Crystals of four elements: band gap and mean nearest-neighbour distance

The table gives calculated band gap and mean nearest-neighbour distance for 10 crystals of four elements. The calculations were done in VASP at the r2SCAN+D3(BJ) level.

```
crystal           band gap (eV)  mean nearest-neighbour distance (Å)
AlInSbAs (Pmm2)           0.617                                 2.58
HfPtSe3S (P3m1)           0.553                                 2.54
TiW2MoSe8 (Pmm2)          0.000                                 2.53
HfTiSe2S2 (P3m1)          0.300                                 2.52
HfPt3Se5S3 (Pm)           0.511                                 2.46
ReMoSeS3 (Pm)             0.000                                 2.40
NbGaSe2S2 (Pm)            0.205                                 2.40
Zn5Hg2TeS6 (R3m)          0.000                                 2.38
InB5P2N4 (Amm2)           0.000                                 1.58
MnH4Cl2O2 (C2/m)          2.949                                 1.37
```

Comparing the mean nearest-neighbour distance with the band gap does not show a clear pattern for these crystals.